The table below covers 13 films with (11-20) faces. The ionisation energy and band gap in it were calculated with PBEsol, using ABINIT 10.8.3.

| crystal | crystal structure | film | ionisation energy (eV) | band gap (eV) |
|---|---|---|---|---|
| In2CS(11-20) | P3m1 | 5.7 Å | 4.768 | 0.2 |
| Hg2SeS(11-20) | P3m1 | 6.4 Å | 5.678 | 1.2 |
| ZnHgO2(11-20) | P3m1 | 6.7 Å | 6.231 | 1.2 |
| InAlN2(11-20) | P3m1 | 8.3 Å | 5.348 | 0.9 |
| TiSiC2(11-20) | R3m | 7.9 Å | 4.303 | 0.7 |
| GaAlN2(11-20) | P3m1 | 7.9 Å | 5.764 | 2.2 |
| K4HgP2(11-20) | R-3m | 14.0 Å | 2.800 | 0.6 |
| LiAlO2(11-20) | R-3m | 8.4 Å | 5.854 | 3.5 |
| Ga5As3P2(11-20) | R3m | 5.9 Å | 5.157 | 0.2 |
| Al2O3(11-20) | R-3 | 4.8 Å | 7.029 | 3.5 |
| Mg2Zn5Cd3O10(11-20) | – | 8 Å, Mg at the surface | 5.636 | 1.1 |
| Be4CdSe2S3(11-20) | R3m | 7.2 Å | 6.062 | 2.7 |
| ZnHg4Se5(11-20) | R3m | 4.3 Å | 5.428 | 1.3 |

So band gap and ionisation energy tend to rise together, and a larger band gap generally means a higher ionisation energy. If you compare GaAlN2(11-20) with ZnHgO2(11-20), it goes against the trend. GaAlN2(11-20) has the larger band gap (2.2 eV against 1.2 eV), and still its ionisation energy (5.764 eV) is lower than that of ZnHgO2(11-20) (6.231 eV). Averaged over the 4 crystals that contain aluminium, the band gap is 2.5 eV, while the others come to 1.0 eV.